Crystals of three elements, calculated formation energy, maximum zone-centre phonon frequency without LO shift, minimum optical phonon frequency and mean nearest-neighbour distance

The table lists the formation energy, maximum zone-centre phonon frequency without LO shift, minimum optical phonon frequency and mean nearest-neighbour distance of 11 crystals of three elements, calculated with MACE-MPA-0 in MACE.

| crystal | structure | formation energy (eV/atom) | max. phonon at Γ, no LO shift (cm⁻¹) | min. optical phonon at Γ (cm⁻¹) | mean nearest-neighbour distance (Å) |
|---|---|---|---|---|---|
| SiCO4 | P2_1 | −1.9463 | 1208 | 31.6 | 1.424 |
| CdAl2O4 | spinel | −2.5760 | 744 | 135.4 | 1.982 |
| Zn3CdO4 | P4/mmm | −1.3044 | 495 | 46.8 | 2.123 |
| ZrHf3Si4 | Cmc2_1 | −0.8598 | 370 | 90.4 | 2.566 |
| TiVSi | half-Heusler | 0.3368 | 366 | 205.3 | 2.571 |
| NbGe2Sb | R3m | 0.0680 | 201 | 70.7 | 2.642 |
| SmGa3Au | I-4m2 | −0.5809 | 250 | −26.2 | 2.669 |
| MnFePd2 | Pmmm | −0.1204 | 218 | 107.8 | 2.694 |
| Ti7Al4Ru3 | P4mm | −0.4967 | 319 | 48.4 | 2.713 |
| InAuSb2 | P-4m2 | 0.0144 | 155 | 31.6 | 2.729 |
| MgTiPd2 | P4/mmm | −0.6406 | 249 | 84.4 | 2.741 |

The mean nearest-neighbour distance ranges from 1.424 Å for SiCO4 to 2.741 Å for MgTiPd2. Maximum zone-centre phonon frequency without LO shift and mean nearest-neighbour distance tend to run opposite ways: a higher maximum zone-centre phonon frequency without LO shift mostly means a smaller mean nearest-neighbour distance. Ti7Al4Ru3 is an exception: its maximum zone-centre phonon frequency without LO shift is higher than that of NbGe2Sb (319 cm⁻¹ against 201 cm⁻¹), yet its mean nearest-neighbour distance is larger (2.713 Å against 2.642 Å).

The table gives imaginary phonon frequencies as negative numbers. Any such value means the structure is not stable in this form.